Table of elastic constant C11, lattice parameter a, bulk modulus and Poisson's ratio for crystals with the half-Heusler structure

The table lists the elastic constant C11, lattice parameter a, bulk modulus and Poisson's ratio of 8 crystals with the half-Heusler structure, calculated with MACE-MPA-0 in MACE.

| crystal | C11 (GPa) | a (Å) | bulk modulus (GPa) | Poisson's ratio |
|---|---|---|---|---|
| LiTbBi | 86 | 6.65 | 35.36 | 0.2417 |
| ScNiBi | 168 | 6.26 | 96.48 | 0.2745 |
| YNiBi | 176 | 6.50 | 97.54 | 0.2754 |
| VNiSi | 229 | 5.48 | 167.55 | 0.3376 |
| NbNiSi | 269 | 5.65 | 176.41 | 0.3244 |
| VRuSi | 256 | 5.76 | 184.26 | 0.3602 |
| HfCoSi | 291 | 5.76 | 185.48 | 0.3277 |
| TaNiSi | 341 | 5.63 | 233.22 | 0.3429 |

The bulk modulus mostly rises with the elastic constant C11: a higher elastic constant C11 tends to mean a higher bulk modulus. Exceptions exist. For NbNiSi, the elastic constant C11 is 269 GPa and the bulk modulus 176.41 GPa, for VRuSi they are 256 GPa and 184.26 GPa, so the elastic constant C11 of NbNiSi is higher while its bulk modulus is lower. The highest bulk modulus in the table belongs to TaNiSi, 233.22 GPa, the lowest to LiTbBi, 35.36 GPa. The series VNiSi 167.55 GPa, NbNiSi 176.41 GPa, TaNiSi 233.22 GPa replaces one element by the next in its group, and each step raises the bulk modulus. Averaged over the 5 crystals that contain silicon, the bulk modulus is 189.38 GPa, against 76.46 GPa for the others.